Defect formation energy, outward shift of the neighbours and density of states near the Fermi level of titanium vacancies

In the table, 16 titanium vacancies are given with their defect formation energy, outward shift of the neighbours and density of states near the Fermi level, which were obtained from PBEsol calculations in the unnamed code.

| crystal | crystal structure | defect | defect formation energy (eV) | mean outward shift of neighbours (Å) | DOS within 0.4 eV of the Fermi level (states/eV per atom) |
|---|---|---|---|---|---|
| HfTi2WO8 | Pmm2 | Ti vacancy (site 2 of 2), cell of 23 atoms | 5.0 | 0.151 | 0.0 |
| Zr2HfTi2N5 | C2/m | Ti vacancy, cell of 29 atoms | 3.0 | 0.120 | 0.3 |
| Hf3Ti3C2N4 | Cm | Ti vacancy (next to 3 C and 3 N), cell of 35 atoms | 5.3 | 0.103 | 0.2 |
| ZrHf3Ti2N6 | C2/m | Ti vacancy, cell of 23 atoms | 3.2 | 0.099 | 0.3 |
| Hf2Ti3CN4 | R-3m | Ti vacancy (site 2 of 2), cell of 39 atoms | 4.0 | 0.080 | 0.3 |
| Ti5Al2C3 | R-3m | Ti vacancy (site 1 of 3), cell of 39 atoms | 8.0 | 0.078 | 0.4 |
| Ti3CN2 | C2/m | Ti vacancy (site 2 of 4), cell of 35 atoms | 5.2 | 0.071 | 0.3 |
| TiCdNi | P-62m | Ti vacancy, cell of 26 atoms | 2.1 | -0.014 | 1.0 |
| Ti | hcp | Ti vacancy, cell of 35 atoms | 2.2 | -0.018 | 1.2 |
| Ti2ZnSn | Pmmm | Ti vacancy, cell of 31 atoms | 1.5 | -0.032 | 0.8 |
| Ti8Si7Ge | Pmmm | Ti vacancy (site 2 of 4), cell of 31 atoms | 1.7 | -0.051 | 0.6 |
| ZrTi3Si4 | Pm | Ti vacancy (site 3 of 3), cell of 31 atoms | 3.7 | -0.051 | 0.5 |
| ZrTi2Ga4 | I4/mmm | Ti vacancy, cell of 27 atoms | 2.3 | -0.068 | 0.7 |
| Ti2PdIrSi4 | Pm | Ti vacancy (site 2 of 2), cell of 31 atoms | 1.5 | -0.099 | 0.5 |
| Hf2Ti5IrSi8 | Pm | Ti vacancy (site 1 of 5), cell of 31 atoms | 2.1 | -0.136 | 0.4 |
| ZrTiH2 | Pmmm | Ti vacancy, cell of 31 atoms | 2.8 | -0.151 | 0.6 |

Crystals with a higher defect formation energy tend to have a lower density of states near the Fermi level. The Ti vacancy in Ti and the Ti vacancy in Ti2PdIrSi4 go against this. Although the defect formation energy of the Ti vacancy in Ti (2.2 eV) is higher than that of the Ti vacancy in Ti2PdIrSi4 (1.5 eV), a higher density of states near the Fermi level is obtained for the Ti vacancy in Ti: 1.2 states/eV per atom against 0.5 states/eV per atom.

Likewise, the Ti vacancy in ZrTiH2 is found to have a higher defect formation energy than the Ti vacancy in Hf2Ti5IrSi8 (2.8 eV and 2.1 eV, respectively), yet a density of states near the Fermi level that is higher (0.6 states/eV per atom and 0.4 states/eV per atom). The density of states near the Fermi level of the Ti vacancy in Ti, 1.2 states/eV per atom, is the highest value in the table. At the other end, 0.0 states/eV per atom is obtained for the Ti vacancy in HfTi2WO8. The 6 crystals that contain hafnium have a mean density of states near the Fermi level of 0.2 states/eV per atom, the others one of 0.7 states/eV per atom. The energies listed are for neutral defects. Atoms removed or added are exchanged with the pure elements.